Crystals that contain niobium: bulk modulus, density and maximum zone-centre phonon frequency without LO shift

This file covers 13 crystals that contain niobium. Their bulk modulus, density and maximum zone-centre phonon frequency without LO shift are results of calculations with PET-MAD-S 1.6 in UPET, not measured values.

```
crystal           bulk modulus (GPa)  density (g/cm³)  max. phonon at Γ, no LO shift (cm⁻¹)
Ca4NbAsS8 (C2/m)                  57             2.96                                374.25
Ti2TaNbSi8 (Cm)                  142             5.73                                457.16
NbC (rock salt)                  213             7.65                                408.82
ZrNb3N4 (R-3m)                   239             7.95                                498.26
TaNb3AsP3 (Cm)                   166             7.98                                378.04
NbMoAs2 (P2_1/m)                 142             8.19                                275.69
TaNb2C3 (P-6m2)                  243             8.51                                693.24
Zr2TaNb2N5 (R3m)                 232             9.04                                567.55
Ta2Nb3C5 (P-6m2)                 227             9.98                                580.81
TaNbMo3 (Cm)                     169            11.24                                226.51
TaNbN2 (Pc)                      275            11.56                                591.47
HfTa2NbC4 (R3m)                  250            12.35                                655.28
NbW2Mo3 (C2/m)                   188            12.81                                233.60
```

As a tendency, the maximum zone-centre phonon frequency without LO shift is higher for crystals whose bulk modulus is higher. One case that departs from this is NbW2Mo3, whose bulk modulus of 188 GPa exceeds the 142 GPa of Ti2TaNbSi8, while its maximum zone-centre phonon frequency without LO shift of 233.60 cm⁻¹ is lower than the 457.16 cm⁻¹ of Ti2TaNbSi8. Values of the bulk modulus lie between 57 GPa, for Ca4NbAsS8, and 275 GPa, for TaNbN2. Users should be aware that some crystals in this set exist only on paper, and that calculations of this kind do not show whether every crystal can be made.